The table lists the density of states near the Fermi level, maximum atomic spin moment and work function of 6 films with (11-20) faces, calculated with AM05 in SIESTA. Geometries were taken from a prior relaxation with PBEsol.

| crystal | crystal structure | film | DOS within 0.2 eV of the Fermi level (states/eV per atom) | max. spin moment of an atom (μB) | work function (eV) |
|---|---|---|---|---|---|
| FeNiAs2(11-20) | – | 7 Å, Fe at the surface | 0.77 | 1.544 | 4.73 |
| CrAgTe2(11-20) | P-3m1 | 8.3 Å | 0.34 | 3.243 | 4.72 |
| CoCu(11-20) | R-3m | 6.2 Å | 0.99 | 1.843 | 4.30 |
| MnNiTe2(11-20) | R-3m | 5.7 Å | 0.54 | 4.170 | 3.84 |
| Al2Co(11-20) | P-3m1 | 6.9 Å | 0.86 | 1.077 | 3.88 |
| NiPt(11-20) | WC type | 9.4 Å | 1.66 | 0.815 | 4.66 |

The maximum atomic spin moment of MnNiTe2(11-20), 4.170 μB, is the largest maximum atomic spin moment in the set. At the other end lies NiPt(11-20), with 0.815 μB. The data show a tendency for the density of states near the Fermi level to be lower in crystals whose maximum atomic spin moment is larger. CoCu(11-20) and FeNiAs2(11-20) run counter to this trend. The maximum atomic spin moment is 1.843 μB for CoCu(11-20) and 1.544 μB for FeNiAs2(11-20), whereas the density of states near the Fermi level is 0.99 states/eV per atom and 0.77 states/eV per atom, so that the density of states near the Fermi level of CoCu(11-20) is higher despite its larger maximum atomic spin moment.